Listed below are the lattice parameter b, density, formation energy and volume per atom of 9 crystals of space group P-1. The numbers come from calculations with AM05 as the method and SIESTA as the code.

```json
[
  {"crystal": "TiTlAsSe5", "b (Å)": 7.35, "density (g/cm³)": 5.1, "formation energy (eV/atom)": -0.4984, "volume per atom (Å³)": 29.27},
  {"crystal": "Y4Al2Si4SnPb", "b (Å)": 7.27, "density (g/cm³)": 5.6, "formation energy (eV/atom)": -0.5511, "volume per atom (Å³)": 20.91},
  {"crystal": "LaB2BrO4", "b (Å)": 6.65, "density (g/cm³)": 4.5, "formation energy (eV/atom)": -2.6931, "volume per atom (Å³)": 14.01},
  {"crystal": "LaB2ClO4", "b (Å)": 6.62, "density (g/cm³)": 4.0, "formation energy (eV/atom)": -2.7475, "volume per atom (Å³)": 13.44},
  {"crystal": "K4PbO4", "b (Å)": 6.59, "density (g/cm³)": 3.7, "formation energy (eV/atom)": -1.3802, "volume per atom (Å³)": 21.06},
  {"crystal": "V2O5", "b (Å)": 6.55, "density (g/cm³)": 3.2, "formation energy (eV/atom)": -2.3187, "volume per atom (Å³)": 13.33},
  {"crystal": "K4TiO4", "b (Å)": 6.42, "density (g/cm³)": 2.6, "formation energy (eV/atom)": -2.2369, "volume per atom (Å³)": 18.91},
  {"crystal": "Sc2AlGaN4", "b (Å)": 6.13, "density (g/cm³)": 4.9, "formation energy (eV/atom)": -1.4329, "volume per atom (Å³)": 10.18},
  {"crystal": "PdBiSb", "b (Å)": 5.52, "density (g/cm³)": 10.1, "formation energy (eV/atom)": -0.2411, "volume per atom (Å³)": 24.01}
]
```

The volume per atom and the formation energy move mostly in the same direction: a larger volume per atom usually goes with a higher formation energy. LaB2BrO4 and Sc2AlGaN4 go against this tendency: LaB2BrO4 has the larger volume per atom (14.01 Å³ against 10.18 Å³), yet its formation energy is lower, -2.6931 eV/atom against -1.4329 eV/atom. In the volume per atom column, the top value is found for TiTlAsSe5 and the bottom value for Sc2AlGaN4, 29.27 Å³ and 10.18 Å³ respectively.